Band gaps across crystals of space group R-3c that contain oxygen

We calculate the band gaps of 6 crystals of space group R-3c that contain oxygen with PBE in VASP 6.6.1 and collect the values in the table below. We obtain the mean atomic mass from the formula, not from the calculations.

<table>
<tr><th>crystal</th><th>mean atomic mass (u)</th><th>band gap (eV)</th></tr>
<tr><td>Si3O</td><td>25.1</td><td>0.00</td></tr>
<tr><td>TiHgO3</td><td>59.3</td><td>1.39</td></tr>
<tr><td>Sr3AgIrO6</td><td>59.9</td><td>0.37</td></tr>
<tr><td>La2O3</td><td>65.2</td><td>3.83</td></tr>
<tr><td>Sn3O2</td><td>77.6</td><td>0.00</td></tr>
<tr><td>Tl3O2</td><td>129.0</td><td>0.00</td></tr>
</table>

Across these crystals, the mean atomic mass does not follow the band gap in any clear way.